With LDA in VASP, we calculate the band gap, electron affinity and ionisation energy of 6 sheets that contain hafnium and list them below. The calculations start from crystal structures that r2SCAN+D3(BJ) has already relaxed.

| crystal | form | band gap (eV) | electron affinity (eV) | ionisation energy (eV) |
|---|---|---|---|---|
| HfTiS4 | 2 layers | 0.29 | 5.934 | 6.2 |
| ZrHf2TiS8 | 3 layers | 0.53 | 5.857 | 6.4 |
| ZrHf3Se3S5 | 2 layers | 0.55 | 5.522 | 6.1 |
| Hf3TiS8 | 2 layers | 0.60 | 5.772 | 6.4 |
| HfSn3S8 | 3 layers | 0.73 | 6.103 | 6.8 |
| Zr2Hf3S10 | single layer | 1.07 | 5.484 | 6.6 |

Crystals with a larger band gap mostly have a higher ionisation energy as well. ZrHf3Se3S5 and HfTiS4 break the tendency. The band gap is larger for ZrHf3Se3S5 (0.55 eV, against 0.29 eV), while the ionisation energy is lower for ZrHf3Se3S5 (6.1 eV, against 6.2 eV). Splitting the table, we find a mean band gap of 0.47 eV among the 3 crystals that contain titanium and 0.78 eV among the remaining ones.